### Calculated work function, surface energy and mean nearest-neighbour distance of films with (010) faces

PBE calculations in CP2K 2026.2 gave the work function, surface energy and mean nearest-neighbour distance listed here for 12 films with (010) faces.

| crystal | crystal structure | film | work function (eV) | surface energy (J/m²) | mean nearest-neighbour distance (Å) |
|---|---|---|---|---|---|
| Hg(010) | bcc | 14.1 Å | 4.16 | 0.1 | 3.36 |
| TiTaSi2(010) | Cmmm | 11.4 Å | 3.98 | 1.3 | 2.58 |
| TaWSi4(010) | Cmmm | 8.0 Å | 4.39 | 2.2 | 2.55 |
| HfWO4(010) | Cmmm | 7.0 Å | 3.48 | 0.8 | 1.97 |
| HfSi(010) | Pnma | 5.6 Å | 3.95 | 1.8 | 2.54 |
| WMo(010) | Cmmm | 9.0 Å | 4.77 | 3.1 | 2.68 |
| PdPtSi2(010) | Pmn2_1 | 16.7 Å | 4.84 | 1.6 | 2.44 |
| TiWO4(010) | Cmmm | 13.7 Å | 4.78 | 0.7 | 1.95 |
| YNi(010) | Pnma | 8.2 Å | 3.34 | 1.3 | 2.58 |
| WP2(010) | Cmc2_1 | 22.3 Å | 4.98 | 1.4 | 2.29 |
| TiTa2C3(010) | Immm | 8.9 Å | 3.67 | 1.6 | 2.12 |
| ZrTiNb2N4(010) | C2/m | 4.7 Å | 3.57 | 2.5 | 2.06 |

Sorting by surface energy gives no clear order in work function. Mean work function: 4.48 eV for the 5 crystals that contain tungsten, 3.93 eV for the rest.